For each of 16 antimony-doped crystals the table gives distance to the site's neighbours and density of states near the Fermi level from PBEsol calculations run in Quantum ESPRESSO.

```
crystal       crystal structure                             defect  mean distance to neighbours (Å)  DOS within 0.4 eV of the Fermi level (states/eV per atom)
InN                   rock salt         Sb-doped, cell of 32 atoms                             2.34                                                       0.07
Ag5Pb2O6                  P-31m         Sb-doped, cell of 26 atoms                             2.02                                                       0.10
SiSn7                     P-43m         Sb-doped, cell of 32 atoms                             2.90                                                       0.14
Al3Ga4BAs4N4               P3m1         Sb-doped, cell of 32 atoms                             2.51                                                       0.16
Si3Ge2C                    P3m1         Sb-doped, cell of 24 atoms                             2.50                                                       0.18
Ge3Pb                    P6_3mc         Sb-doped, cell of 32 atoms                             2.67                                                       0.23
Hg2TeS                      R3m         Sb-doped, cell of 28 atoms                             2.71                                                       0.24
MoSiC2                     P3m1         Sb-doped, cell of 32 atoms                             2.09                                                       0.37
WMoN2                  P6_3/mmc         Sb-doped, cell of 32 atoms                             2.31                                                       0.41
AlNi                  CsCl type         Sb-doped, cell of 32 atoms                             2.54                                                       0.41
IrRuO4                  P-42_1m         Sb-doped, cell of 24 atoms                             2.02                                                       0.46
YRu2Si2                  I4/mmm         Sb-doped, cell of 25 atoms                             2.55                                                       0.51
Ti2NbMoN4                 P-3m1         Sb-doped, cell of 32 atoms                             2.34                                                       0.53
LaSn3                Cu3Au type         Sb-doped, cell of 32 atoms                             3.36                                                       0.58
VSe2                          –  Sb-doped, sheet, cell of 36 atoms                             2.61                                                       0.61
FeCo2Si                 Heusler         Sb-doped, cell of 32 atoms                             2.52                                                       1.08
```

- For Sb-doped Si3Ge2C, the distance to the site's neighbours is 2.50 Å and the density of states near the Fermi level is 0.18 states/eV per atom. For Sb-doped FeCo2Si, they are 2.52 Å and 1.08 states/eV per atom. The distances to the site's neighbours nearly agree, while the densities of states near the Fermi level do not.
- The table shows no clear relation between distance to the site's neighbours and density of states near the Fermi level.
- Averaged over the 3 crystals that contain molybdenum, the distance to the site's neighbours is 2.25 Å, against 2.56 Å for the rest.